**Overview of crystals that contain germanium with calculated minimum direct gaps**

The table lists the minimum direct gaps of 9 crystals that contain germanium, calculated with HSE06@PBE in GPAW. The crystal structures come from a prior relaxation with PBEsol. The formula alone fixes the mean atomic mass, so this column is not a calculated result.

| crystal | structure | mean atomic mass (u) | minimum direct gap (eV) |
|---|---|---|---|
| CsGeBr3 | R3m | 89 | 0.94 |
| Hf2SiGeO8 | Pmmm | 49 | 3.49 |
| GeSn3O8 | Pmmm | 46 | 2.53 |
| GeS2 | P6_222 | 46 | 1.96 |
| GeSnO4 | Pmn2_1 | 43 | 2.79 |
| GeSnO4 | I4_1md | 43 | 2.85 |
| GeF2 | P2_12_12_1 | 37 | 5.53 |
| SiGe2SnO8 | C2 | 35 | 4.75 |
| HfSi4GeN8 | Pm | 34 | 4.29 |

GeF2 has the largest minimum direct gap in the table, at 5.53 eV, and CsGeBr3 the smallest, at 0.94 eV. Ranking the crystals by minimum direct gap and by mean atomic mass gives broadly opposite orders, with a larger minimum direct gap usually meaning a lower mean atomic mass. Hf2SiGeO8 departs from this tendency: its minimum direct gap is larger than that of GeSnO4 (Pmn2_1) (3.49 eV against 2.79 eV), yet its mean atomic mass is higher (49 u against 43 u). Averaged over the 3 crystals that contain silicon, the minimum direct gap is 4.18 eV, compared with 2.77 eV for the rest.